## Crystals of space group R3m: elastic constant C11 and elastic constant C13

The table below lists elastic constant C11 and elastic constant C13 for 16 crystals of space group R3m. All values are calculated, using PET-OMat-S in UPET 0.3.1.

```
crystal      C11 (GPa)  C13 (GPa)
FeAgSeO          24.68         51
InAg2BiSb2       51.39         43
Hg5TeSeS3        58.57         29
In5Sb4P          67.97         21
Be2Cd5S7         72.12         42
In3Pd3Sn2        75.37         48
NaLiTa3MnO8      95.09         74
Zn7Se3S4        105.86         34
MgZnIN          146.25         17
Ni4AgPdSn2      199.18        102
TiNbAsC         272.33        141
FeCoNiPt        312.59        112
CoNi2Cu2        313.83        100
CoCu2Pt2        332.20        116
VSi4C5          419.37         80
Zr2Ti5C3N4      451.25        152
```

If you sort by elastic constant C11, the elastic constant C13 mostly rises along with it. A higher elastic constant C11 tends to mean a higher elastic constant C13. FeAgSeO and MgZnIN are a counterexample. With 146.25 GPa against 24.68 GPa, MgZnIN has the higher elastic constant C11. But its elastic constant C13 is lower: 17 GPa, against 51 GPa for FeAgSeO. For elastic constant C13, Zr2Ti5C3N4 is at the top with 152 GPa. MgZnIN is at the bottom with 17 GPa. Not all of these crystals may be possible to make. The calculations do not show that, and some exist only on paper.